Outward shift of the neighbours, maximum gap near the Fermi level and maximum atomic spin moment for chlorine vacancies in crystals that contain chlorine

For 8 chlorine vacancies in crystals that contain chlorine, the table shows outward shift of the neighbours, maximum gap near the Fermi level and maximum atomic spin moment. These are results of PBE calculations run in VASP.

```
crystal  crystal structure                                                                                         defect  mean outward shift of neighbours (Å)  max. gap near the Fermi level (eV)  max. spin moment of an atom (μB)
RbNiCl3           P6_3/mmc                                                                   Cl vacancy, cell of 29 atoms                                  0.11                                 0.5                              1.46
MgCl2             P4_2/mnm                            Cl vacancy, −1% biaxial strain in the (001) plane, cell of 23 atoms                                 −0.06                                 3.0                              0.04
Ca3PCl3              Pm-3m                                                                   Cl vacancy, cell of 27 atoms                                  0.00                                 1.2                              0.03
KNaCl2              P4/mmm                                            Cl vacancy (next to 4 K and 2 Na), cell of 31 atoms                                  0.01                                 4.0                              0.01
K2NaCl3              P-3m1  Cl vacancy (next to 3 K and 3 Na), −1.2% biaxial strain in the (0001) plane, cell of 23 atoms                                  0.03                                 3.9                              0.01
KCl              rock salt                                                                   Cl vacancy, cell of 31 atoms                                  0.03                                 4.1                              0.01
Na3ICl2              P-3m1                                                                   Cl vacancy, cell of 23 atoms                                  0.03                                 1.8                              0.01
CsK3Cl4              Pm-3m                                                     Cl vacancy (next to 6 K), cell of 31 atoms                                  0.09                                 3.7                              0.01
```

No clear pattern links the maximum gap near the Fermi level to the outward shift of the neighbours among these crystals. The Cl vacancy in RbNiCl3 has the largest outward shift of the neighbours in the table, at 0.11 Å, and the Cl vacancy in MgCl2 the smallest, at −0.06 Å.